**Minimum direct gaps of crystals that contain hafnium**

For 18 crystals that contain hafnium we calculated the minimum direct gaps with PBE0, using VASP, and the results are collected in the following table. The crystal structures had been relaxed with PBEsol before these calculations. Unlike the other columns, the mean atomic mass is not calculated here but taken from the formula.

| crystal | structure | minimum direct gap (eV) | mean atomic mass (u) |
|---|---|---|---|
| HfPbBi2O6 | Pmm2 | 2.79 | 90.0 |
| SrHf2PbO6 | Fm-3m | 5.29 | 74.8 |
| HfO2 | P4_2/nmc | 7.18 | 70.2 |
| HfO2 | P2_1/c | 6.52 | 70.2 |
| HfO2 | P4_2/mnm | 6.39 | 70.2 |
| BaSrHf2O6 | Cmmm | 6.14 | 67.8 |
| HfSnO4 | Pmma | 5.49 | 60.2 |
| Ba2HfTiO6 | P4mm | 4.78 | 59.7 |
| CsRbHfF6 | P3m1 | 10.31 | 56.8 |
| CaHfSO2 | P4/mmm | 4.73 | 56.5 |
| KScHf2O6 | I-42m | 5.76 | 53.7 |
| HfTiO4 | P-4m2 | 4.76 | 48.4 |
| HfSiO4 | F-43m | 7.10 | 45.1 |
| HfSiO4 | Pmmm | 4.44 | 45.1 |
| ZrHfTi2O8 | C222 | 4.46 | 41.1 |
| HfSi3C4 | P-4m2 | 2.43 | 38.8 |
| Mg2HfTiO6 | P4mm | 5.37 | 37.1 |
| Mg4HfSiO8 | F-43m | 6.91 | 30.8 |

Knowing the mean atomic mass of a crystal here tells us little about its minimum direct gap. The largest minimum direct gap belongs to CsRbHfF6 (10.31 eV). The smallest minimum direct gap belongs to HfSi3C4 (2.43 eV). A similar mean atomic mass does not mean a similar minimum direct gap: CsRbHfF6 has 56.8 u and CaHfSO2 has 56.5 u, but their minimum direct gaps are 10.31 eV and 4.73 eV.